### Crystals of three elements: net spin moment per atom and Fermi velocity

The table below lists net spin moment per atom and Fermi velocity for 10 crystals of three elements, calculated with LDA in ABINIT. Structural relaxation was done separately, with PBEsol, before these runs. The mean atomic mass is not a calculated result. It follows from the formula.

| crystal | structure | net moment per atom (μB) | mean Fermi velocity (×10⁵ m/s) | mean atomic mass (u) |
|---|---|---|---|---|
| TiVN2 | P-3m1 | 0.000 | 2.606 | 31.71 |
| Al2CoAg | P4/mmm | 0.093 | 4.923 | 55.19 |
| ZrVN2 | P4/mmm | 0.173 | 4.282 | 42.55 |
| MgCuO2 | P-4m2 | 0.225 | 1.570 | 29.96 |
| NiMoSi | half-Heusler | 0.304 | 1.956 | 60.91 |
| CoCu2Pt | Pmmm | 0.488 | 2.483 | 95.28 |
| CoNiCu2 | Pmmm | 0.491 | 2.371 | 61.18 |
| Mn2CoSb | F-43m | 1.002 | 1.331 | 72.64 |
| MnCo2Si | Heusler | 1.248 | 4.499 | 50.22 |
| FeCoPt | Imm2 | 1.533 | 2.625 | 103.29 |

Fermi velocity is highest for Al2CoAg (4.923 ×10⁵ m/s) and lowest for Mn2CoSb (1.331 ×10⁵ m/s). Knowing net spin moment per atom gives no clear indication of Fermi velocity for these crystals.